A look at density of states near the Fermi level, mean nearest-neighbour distance and surface energy in films with (110) faces

For 8 films with (110) faces, we calculated the density of states near the Fermi level, mean nearest-neighbour distance and surface energy with PBE, using Quantum ESPRESSO 7.5, and gathered the results in the table.

| crystal | crystal structure | film | DOS within 0.2 eV of the Fermi level (states/eV per atom) | mean nearest-neighbour distance (Å) | surface energy (J/m²) |
|---|---|---|---|---|---|
| LiInO(110) | P4/mmm | 8.6 Å | 0.16 | 2.115 | 0.37 |
| CuAu(110) | P4/mmm | 8.1 Å | 0.31 | 2.705 | 1.13 |
| TiC(110) | rock salt | 10.7 Å | 0.35 | 2.120 | 3.60 |
| ZrTiSi4(110) | F222 | 4.3 Å | 0.46 | 2.476 | 1.74 |
| CoTe2(110) | Pa-3 | 6.7 Å | 0.85 | 2.517 | 0.61 |
| ScRu(110) | CsCl type | 18.2 Å | 0.96 | 2.746 | 1.87 |
| TiPd(110) | Pmma | 9.6 Å | 1.22 | 2.613 | 1.77 |
| Pd(110) | fcc | 13.9 Å | 2.36 | 2.744 | 1.68 |

- Pd(110) has the highest density of states near the Fermi level in the table, at 2.36 states/eV per atom, and LiInO(110) the lowest, at 0.16 states/eV per atom.
- Crystals with a larger mean nearest-neighbour distance tend to have a higher density of states near the Fermi level as well, though not in every case.
- Compare CuAu(110) with ZrTiSi4(110). CuAu(110) has a larger mean nearest-neighbour distance, 2.705 Å against 2.476 Å, and still its density of states near the Fermi level, at 0.31 states/eV per atom, is lower than that of ZrTiSi4(110), at 0.46 states/eV per atom.